Calculated density, volume per atom and formation energy across crystals of space group Amm2

The table below lists the density, volume per atom and formation energy of 10 crystals of space group Amm2, all calculated with PBE in VASP. PBE typically overestimates volumes a little, so its densities fall slightly below measured values.

| crystal | density (g/cm³) | volume per atom (Å³) | formation energy (eV/atom) |
|---|---|---|---|
| ZrHfTi6N8 | 6.759 | 10.273 | -1.71 |
| Sr2Zr2Sb3Cl3 | 4.365 | 31.552 | -1.15 |
| TaVN2 | 10.906 | 9.893 | -1.13 |
| BaNa3Sr2P3 | 3.269 | 26.777 | -0.80 |
| Al5CoNi2PtRu | 7.841 | 12.863 | -0.72 |
| Y4Mg2Ni2CuAg | 5.281 | 21.793 | -0.35 |
| Al4Sb3As | 3.990 | 28.513 | -0.22 |
| W2MoN3 | 13.554 | 10.325 | -0.18 |
| Mg14ZnGa | 2.264 | 21.791 | -0.02 |
| Cu5AgSn2 | 8.870 | 15.515 | 0.04 |

- The largest volume per atom belongs to Sr2Zr2Sb3Cl3 (31.552 Å³) and the smallest to TaVN2 (9.893 Å³).
- Sort the crystals by volume per atom, and their densities mostly run the other way.
- Compare Sr2Zr2Sb3Cl3 with Mg14ZnGa. The volume per atom is larger for Sr2Zr2Sb3Cl3, 31.552 Å³ against 21.791 Å³, and still the density of Sr2Zr2Sb3Cl3 is higher: 4.365 g/cm³ against 2.264 g/cm³.
- The larger volume per atom of Sr2Zr2Sb3Cl3 would by itself lower its density, but its atoms weigh more on average: 82.9 u against 29.7 u for Mg14ZnGa. Since density is mean atomic mass over volume per atom, the heavier atoms make Sr2Zr2Sb3Cl3 the denser of the two.
- Cu5AgSn2 and ZrHfTi6N8 break the pattern too. Cu5AgSn2 has the larger volume per atom, 15.515 Å³ against 10.273 Å³, yet its density of 8.870 g/cm³ is higher than the 6.759 g/cm³ of ZrHfTi6N8.
- Cu5AgSn2 has the larger volume per atom, yet it is the denser of the two. The reason is that its atoms are heavier on average, at 82.9 u against 41.8 u for ZrHfTi6N8, and density is mean atomic mass divided by volume per atom.
- Compare ZrHfTi6N8 and W2MoN3: almost equal in volume per atom (10.273 Å³ and 10.325 Å³), they part ways in density (6.759 g/cm³ and 13.554 g/cm³).
- The mean volume per atom reaches 10.164 Å³ in the 3 crystals that contain nitrogen and 22.686 Å³ in the remaining crystals.